The maximum gap near the Fermi level, change in volume per atom and distance to the site's neighbours shown here were obtained from PBEsol calculations in Quantum ESPRESSO for 13 point defects in crystals that contain phosphorus.

```
crystal,crystal structure,defect,max. gap near the Fermi level (eV),change in volume (%),mean distance to neighbours (Å)
AlInP2,P3m1,16.7% Zn,0.265,-0.497,2.387
GaAlP2,Cm,25% Ni,0.732,-3.141,2.190
AlGaAsP,Fmm2,25% Ni,0.640,-3.014,2.242
ZnPdP4,Pc,"Au-doped, cell of 24 atoms",0.546,1.777,2.584
AlP,zinc blende,6.25% Te,0.427,2.276,2.691
Al4As3P,Pmm2,"Ge-doped, −2.4% biaxial strain in the (001) plane, cell of 32 atoms",0.786,0.728,2.421
TlPF6,R-3m,"K-doped, cell of 32 atoms",6.069,-1.587,3.050
AlBPN,P3m1,"Si-doped, cell of 36 atoms",1.063,2.251,1.786
NbPO5,P4/nmm,"As-doped, cell of 28 atoms",3.267,1.885,1.693
BaLiP,P-62m,11.1% Se,0.783,0.008,3.205
AlBP2,P-4m2,"Hg-doped, cell of 32 atoms",0.298,0.468,2.444
BaGeP2O8,C2/m,"Cl-doped, cell of 36 atoms",2.373,3.447,2.620
Al2AsP,R3m,"Pb-doped, +0.5% biaxial strain in the (0001) plane, cell of 28 atoms",1.112,1.603,2.710
```

Sorting the crystals by maximum gap near the Fermi level did not bring them into any recognisable order of distance to the site's neighbours. For Ge-doped Al4As3P and BaLiP with 11.1% Se, the maximum gap near the Fermi level was nearly equal, 0.786 eV against 0.783 eV, yet the distance to the site's neighbours differed clearly, 2.421 Å against 3.205 Å. At the top end, the distance to the site's neighbours of BaLiP with 11.1% Se was 3.205 Å. At the bottom end was As-doped NbPO5, with a distance to the site's neighbours of 1.693 Å.